The following table contains calculated distance to the site's neighbours, density of states near the Fermi level and change in volume per atom for 6 point defects in crystals that contain oxygen. The calculations used HISS as implemented in the unnamed code.

```
crystal  crystal structure                      defect  mean distance to neighbours (Å)  DOS within 0.4 eV of the Fermi level (states/eV per atom)  change in volume (%)
SrCuO2              P4/mmm                    12.5% Al                           1.8195                                                      0.122                  0.55
Ca2CuO3               Immm  In-doped, cell of 30 atoms                           2.0206                                                      0.102                  3.44
SrCu2O3               Cmmm                     8.33% F                           2.1244                                                      0.223                  1.62
Ti2O             CdI2 type                       25% N                           2.0898                                                      0.213                  0.24
IrO2                rutile                      25% Se                           1.8235                                                      0.227                 -1.28
RuO2              P4_2/mnm  Br-doped, cell of 24 atoms                           2.2615                                                      0.120                  5.70
```

The change in volume per atom ranges from -1.28 % for IrO2 with 25% Se to 5.70 % for Br-doped RuO2. In general, the density of states near the Fermi level is lower where the change in volume per atom is larger. SrCu2O3 with 8.33% F departs from this tendency: its change in volume per atom is larger than that of SrCuO2 with 12.5% Al (1.62 % against 0.55 %), yet its density of states near the Fermi level is higher (0.223 states/eV per atom against 0.122 states/eV per atom).